## Band gap, volume per atom and density computed for a set of crystals of three elements

We calculated the band gap, volume per atom and density of 13 crystals of three elements with WC. The runs were done in GPAW 26.7.0. The table below collects the results.

```
crystal            band gap (eV)  volume per atom (Å³)  density (g/cm³)
KMgP (P4/nmm)               1.76                24.535            2.129
SnSiO4 (P-4m2)              1.46                10.507            5.553
Pb2TeSe (P3m1)              0.79                38.458            6.703
Hg6SeS5 (P3m1)              0.00                26.252            7.605
TiSi5N8 (F-43m)             3.13                 8.807            4.045
ZrTiO4 (Pmma)               2.06                12.730            4.415
MnNi2Sb (Heusler)           0.00                13.342            9.150
Cd2TeSe (P3m1)              0.15                30.914            5.793
Ta2CrSi6 (C222)             0.00                13.645            7.875
Si2GeO6 (C2)                4.54                13.137            3.157
CoNi2Sn6 (I4/mmm)           0.00                19.576            8.375
NaNbO3 (R3c)                2.84                11.931            4.562
Al2PtIr (P4/mmm)            0.00                14.009           13.076
```

We observe an inverse trend between the density and the band gap. Exceptions may occur. An exception appears for TiSi5N8 and KMgP. Their densities are 4.045 g/cm³ and 2.129 g/cm³, so the density of TiSi5N8 is higher. Their band gaps are 3.13 eV and 1.76 eV, so the band gap of TiSi5N8 is larger. Averaged over the 4 crystals that contain oxygen, the band gap is 2.73 eV. The other crystals give a mean of 0.65 eV.